All values in the table come from r2SCAN calculations in VASP, and they cover the formation energy, volume per atom and band gap of 13 crystals of space group Cmcm that contain bismuth.

| crystal | formation energy (eV/atom) | volume per atom (Å³) | band gap (eV) |
|---|---|---|---|
| MgBi2 | −0.0179 | 28.5 | 0.000 |
| BiPSe4 | −0.1307 | 31.1 | 0.599 |
| BiPS4 | −0.2968 | 26.2 | 1.518 |
| Li2AgBi | −0.3663 | 21.8 | 0.378 |
| VBiSe4 | −0.4303 | 31.2 | 0.298 |
| CaBi2 | −0.6152 | 31.3 | 0.000 |
| YBi2 | −0.6258 | 29.8 | 0.000 |
| SrBi2 | −0.6983 | 34.1 | 0.000 |
| BaBi2 | −0.7634 | 37.8 | 0.000 |
| SrBi | −0.8616 | 37.3 | 0.000 |
| Ca4BiSbO | −1.7995 | 26.1 | 1.226 |
| Ca4BiAsO | −1.8304 | 24.8 | 1.362 |
| BiPO4 | −2.1366 | 13.4 | 4.344 |

Averaged over the 3 crystals that contain oxygen, the band gap comes to 2.311 eV. For the rest it is 0.279 eV. On the whole, the volume per atom falls as the band gap rises in this table. BiPS4 doesn't follow this. Its band gap is larger than that of Li2AgBi (1.518 eV against 0.378 eV), yet its volume per atom, 26.2 Å³, is larger than the 21.8 Å³ of Li2AgBi.